For 17 crystals with the rock-salt structure, bulk modulus and elastic constant C44 were calculated with PW91 in SIESTA. The table sums up what came out. The mean atomic mass in the table is not a calculated result. It follows directly from the formula.

| crystal | mean atomic mass (u) | bulk modulus (GPa) | C44 (GPa) |
|---|---|---|---|
| SnO | 67.4 | 98.4 | 27.03 |
| ZrN | 52.6 | 252.7 | 120.65 |
| RbF | 52.2 | 30.9 | 14.22 |
| CdSe | 95.7 | 63.1 | 24.40 |
| CsF | 76.0 | 25.0 | 9.47 |
| ZrSi | 59.7 | 115.3 | 23.17 |
| HfC | 95.3 | 243.3 | 171.74 |
| MgSe | 51.6 | 61.2 | 42.89 |
| TiN | 30.9 | 278.0 | 166.13 |
| LaO | 77.5 | 124.8 | 52.67 |
| KF | 29.0 | 29.8 | 14.42 |
| CdO | 64.2 | 133.2 | 51.86 |
| MgTe | 76.0 | 45.1 | 28.58 |
| SnSe | 98.8 | 49.4 | 17.80 |
| HfN | 96.2 | 273.9 | 120.88 |
| ZrAs | 83.1 | 122.7 | 35.02 |
| LaP | 84.9 | 71.8 | 33.96 |

HfC comes out on top for elastic constant C44 with 171.74 GPa, while CsF sits at the bottom with 9.47 GPa. Sorting by bulk modulus mostly sorts by elastic constant C44 as well: crystals with a higher bulk modulus generally show a higher elastic constant C44. The trend breaks for ZrSi and MgSe. With 115.3 GPa against 61.2 GPa, the bulk modulus of ZrSi is higher, while its elastic constant C44 of 23.17 GPa is lower than the 42.89 GPa of MgSe. Another exception is CdSe compared with MgTe. CdSe has the higher bulk modulus (63.1 GPa against 45.1 GPa), yet its elastic constant C44 of 24.40 GPa is lower than the 28.58 GPa of MgTe.